### Table of surface energy, minimum direct gap and electron affinity for films that contain antimony

For 15 films that contain antimony, the table shows the surface energy, minimum direct gap and electron affinity. These were obtained from PBEsol calculations in GPAW 26.7.0.

| crystal | crystal structure | film | surface energy (J/m²) | minimum direct gap (eV) | electron affinity (eV) |
|---|---|---|---|---|---|
| BiSbTe2Se(010) | Cm | 4.3 Å | 0.28 | 1.19 | 3.65 |
| ZnSb2O6(001) | P4_2/mnm | 14.0 Å | 2.05 | 0.78 | 6.43 |
| LiSbTe2(10-10) | P-3m1 | 7.4 Å | 0.31 | 0.94 | 4.11 |
| Na3SbSe4(001) | I-43m | 7.4 Å | 0.23 | 1.59 | 4.36 |
| Ga3SbAs2(100) | Imm2 | 8.3 Å | 0.61 | 0.99 | 4.02 |
| BiSbTe4(010) | C2/m | 4.6 Å | 0.30 | 0.42 | 3.64 |
| Al2SbP(11-20) | R3m | 10.3 Å | 0.64 | 0.79 | 4.65 |
| Ga5Sb4As(010) | Cm | 8.5 Å | 0.55 | 0.87 | 4.00 |
| Al3SbAs2(11-20) | P3m1 | 10.3 Å | 0.68 | 0.74 | 4.57 |
| K3Sb(0001) | P6_3/mmc | 10.7 Å | 0.20 | 0.60 | 1.83 |
| Al3BiSbAs(11-20) | P3m1 | 4.3 Å | 0.48 | 1.60 | 3.71 |
| GaIn2Sb3(100) | I-4m2 | 9.0 Å | 0.48 | 0.49 | 4.05 |
| KSbO2(001) | C2/c | 4.6 Å | 0.30 | 2.25 | 2.29 |
| Ga2SbAs(11-20) | P3m1 | 6.2 Å | 0.53 | 0.91 | 4.59 |
| In3SbAsP(010) | Cm | 8.7 Å | 0.52 | 0.99 | 3.91 |

The electron affinity and the surface energy tend to rise together. Where the electron affinity is larger, the surface energy is mostly higher too. Na3SbSe4(001) does not fit the pattern when set beside Al3BiSbAs(11-20). Its electron affinity is larger (4.36 eV against 3.71 eV). Its surface energy is lower (0.23 J/m² against 0.48 J/m²). Of all crystals in the table, ZnSb2O6(001) has the highest surface energy, at 2.05 J/m². The lowest surface energy belongs to K3Sb(0001), at 0.20 J/m².